## Calculated volume per atom, formation energy and density for crystals of space group P-1

This entry collects volume per atom, formation energy and density of 9 crystals of space group P-1. We calculated everything with r2SCAN+D3(BJ), using the unnamed code.

<table>
<tr><th>crystal</th><th>volume per atom (Å³)</th><th>formation energy (eV/atom)</th><th>density (g/cm³)</th></tr>
<tr><td>H7C14N2Cl</td><td>10.6</td><td>0.02</td><td>1.6</td></tr>
<tr><td>H3C4S2NO</td><td>12.2</td><td>−0.20</td><td>1.8</td></tr>
<tr><td>H7C14BrN2</td><td>10.8</td><td>0.04</td><td>1.8</td></tr>
<tr><td>P2H2C9S2Cl2</td><td>15.2</td><td>0.10</td><td>2.0</td></tr>
<tr><td>TeH5C9ClO</td><td>12.0</td><td>−0.10</td><td>2.4</td></tr>
<tr><td>As2H2C9S2Cl2</td><td>15.9</td><td>0.14</td><td>2.4</td></tr>
<tr><td>PTeH2C8F3</td><td>13.4</td><td>−0.27</td><td>2.6</td></tr>
<tr><td>Sb2H2C9S2Cl2</td><td>17.3</td><td>0.19</td><td>2.8</td></tr>
<tr><td>RuP3</td><td>15.1</td><td>−0.64</td><td>5.3</td></tr>
</table>

Sb2H2C9S2Cl2 comes out with the largest volume per atom, 17.3 Å³. The smallest volume per atom belongs to H7C14N2Cl, at 10.6 Å³. On the whole, crystals with a larger volume per atom also have a higher density, though not every pair follows this. Compare P2H2C9S2Cl2 with PTeH2C8F3: volume per atom is 15.2 Å³ and 13.4 Å³, density is 2.0 g/cm³ and 2.6 g/cm³. So P2H2C9S2Cl2 has the larger volume per atom but the lower density. For reference: density equals mean atomic mass over volume per atom. Taking u and Å³ and multiplying by 1.6605 gives the result in g/cm³. Mean volume per atom: 11.2 Å³ for the 3 crystals that contain nitrogen, 14.8 Å³ for all others. With volume per atom values of 15.2 Å³ and 15.1 Å³, P2H2C9S2Cl2 and RuP3 are almost level, yet their densities differ clearly (2.0 g/cm³ against 5.3 g/cm³). Where only one element changes down a group, the volume per atom goes up every time: P2H2C9S2Cl2 15.2 Å³, As2H2C9S2Cl2 15.9 Å³, Sb2H2C9S2Cl2 17.3 Å³.

Whether all of these crystals can be made is not something these calculations tell us, and some of them exist only on paper.